**Exercise: density and mean nearest-neighbour distance of crystals that contain palladium**

Below are 14 crystals that contain palladium. Their density and mean nearest-neighbour distance were computed at the PBEsol level with VASP. One column is not a calculated result. The mean atomic mass follows from the formula of each crystal.

\begin{tabular}{lrrrr}
\hline
crystal & structure & density (g/cm³) & mean nearest-neighbour distance (Å) & mean atomic mass (u) \\
\hline
EuAl9CoPd & P-6m2 & 4.4 & 2.522 & 46.7 \\
Pd3Pt2 & C2/m & 16.0 & 2.737 & 141.9 \\
CaZrPd6B & P4mm & 9.3 & 2.468 & 86.7 \\
K2PdBrCl3 & Amm2 & 3.0 & 2.575 & 53.0 \\
InAuPd2Sn2 & P-3m1 & 10.9 & 2.791 & 127.0 \\
Pd4Bi4TeSe3 & R3 & 9.9 & 2.661 & 135.5 \\
PdWGe & P4/nmm & 12.7 & 2.579 & 121.0 \\
Pd5Ge2 & R-3m & 10.7 & 2.505 & 96.8 \\
Nb2PdPtSi2 & Pmn2\_1 & 10.1 & 2.487 & 90.6 \\
MnFeNi3Pd3 & P-4m2 & 10.0 & 2.547 & 75.8 \\
Mn2Fe2Ni3Pd & P4mm & 8.8 & 2.499 & 63.0 \\
NiPd2PtSi2Ge2 & Pm & 9.5 & 2.408 & 83.5 \\
Cd7Pd3 & Im-3m & 9.0 & 2.741 & 110.6 \\
In3Au8Pd4Bi & I4/mmm & 15.1 & 2.834 & 159.7 \\
\hline
\end{tabular}

Compare any two crystals in the table. In most cases, the one with the larger mean nearest-neighbour distance also has the higher mean atomic mass. An example against the trend is K2PdBrCl3 compared with Nb2PdPtSi2. With 2.575 Å against 2.487 Å, K2PdBrCl3 has the larger mean nearest-neighbour distance. Its mean atomic mass, however, is lower: 53.0 u against 90.6 u. The largest mean nearest-neighbour distance in the table belongs to In3Au8Pd4Bi, at 2.834 Å. The smallest belongs to NiPd2PtSi2Ge2, at 2.408 Å.